**A comparison of work function, band gap and surface energy among films that contain phosphorus**

The table below lists the work function, band gap and surface energy of 9 films that contain phosphorus, calculated with r2SCAN in GPAW 26.7.0.

```
crystal        crystal structure    film  work function (eV)  band gap (eV)  surface energy (J/m²)
AlGeP(11-20)                P3m1   5.9 Å               5.175           0.00                  1.110
CrP2(100)                   C2/m  14.1 Å               4.656           0.00                  1.500
AlP(11-20)             NiAs type  10.7 Å               5.713           0.00                  0.937
In2AsP(11-20)               R-3m   5.9 Å               4.695           0.00                  0.779
TaNbAsP(010)                  Pc   4.8 Å               4.641           0.00                  1.764
TaP(110)                  I4_1md   5.9 Å               3.863           0.00                  2.385
TaNbP2(010)                 Imm2   6.7 Å               4.849           0.00                  2.771
P3N5(100)                   Imm2   6.5 Å               6.764           0.00                  3.780
ZrCuSiP(100)              P4/nmm   5.3 Å               4.719           0.00                  2.026
```

Set against the work function, the surface energy of these crystals shows no evident trend. Compare In2AsP(11-20) (work function 4.695 eV, surface energy 0.779 J/m²) with ZrCuSiP(100) (work function 4.719 eV, surface energy 2.026 J/m²). The work function nearly agrees, while the surface energy does not. Of all the crystals in the table, P3N5(100) has the highest surface energy (3.780 J/m²) and In2AsP(11-20) has the lowest surface energy (0.779 J/m²).